The table gives the formation energy and volume per atom of 21 crystals of space group Imm2 that contain arsenic, all of which I computed at the SevenNet-l3i5 level using SevenNet 0.13.0.

```
crystal,formation energy (eV/atom),volume per atom (Å³)
Nb6AsP5,-0.944,16.441
TaNb5As2P4,-0.874,16.775
Ta2AsP,-0.727,16.893
In5AsN4,0.106,18.164
Al2Ga3AsP4,-0.498,21.277
Al2GaAsP2,-0.538,21.620
Al3As2P,-0.554,22.458
AlGa2As2P,-0.440,22.600
Ga3As2P,-0.375,22.648
Al3Ga2As5,-0.443,23.747
In3As2N,-0.023,23.797
Ga4InAs5,-0.321,24.903
Ga5Sb2As2P,-0.256,25.172
Ga3SbAs2,-0.263,25.625
Al3SbAs2,-0.363,26.076
In5AsP4,-0.227,27.041
GeAs2Te2S2,0.007,28.041
In3As2P,-0.241,28.591
In5Sb2As2P,-0.180,31.546
In3SbAs2,-0.192,31.790
In8Sb6AsP,-0.133,34.405
```

In general, the volume per atom is larger where the formation energy is higher, although the trend is not strict. An exception is found for In5AsN4 and Al3SbAs2: the formation energy of In5AsN4 is higher (0.106 eV/atom against -0.363 eV/atom), yet its volume per atom is smaller (18.164 Å³ against 26.076 Å³). In5AsN4 shows the highest formation energy in the table, 0.106 eV/atom, while Nb6AsP5 shows the lowest, -0.944 eV/atom. The series Al3SbAs2 -0.363 eV/atom, Ga3SbAs2 -0.263 eV/atom, In3SbAs2 -0.192 eV/atom shows a steady rise in formation energy from one member to the next. I find a mean formation energy of -0.151 eV/atom for the 8 crystals that contain indium, and of -0.482 eV/atom for all others.